We report the mean nearest-neighbour distance and formation energy of 7 crystals of space group P31m. All values were computed with MACE-MPA-0 in MACE.

```
crystal     mean nearest-neighbour distance (Å)  formation energy (eV/atom)
Cd2BiPTe6                                 2.812                     -0.0902
TiOsSb                                    2.603                     -0.1691
PdBi2                                     2.819                     -0.2190
Mg3Si2GeP6                                2.307                     -0.2559
Zn6Te5Se                                  2.606                     -0.5278
Mg3Hg3SeS5                                2.523                     -0.7717
TiAlN                                     2.027                     -0.9221
```

We observe a positive trend between the mean nearest-neighbour distance and the formation energy. Exceptions may occur. PdBi2 and Cd2BiPTe6 run against this trend. PdBi2 has the larger mean nearest-neighbour distance (2.819 Å against 2.812 Å). Yet its formation energy is lower (-0.2190 eV/atom against -0.0902 eV/atom). TiOsSb and Zn6Te5Se have nearly the same mean nearest-neighbour distance, at 2.603 Å and 2.606 Å. Their formation energies differ clearly, at -0.1691 eV/atom and -0.5278 eV/atom.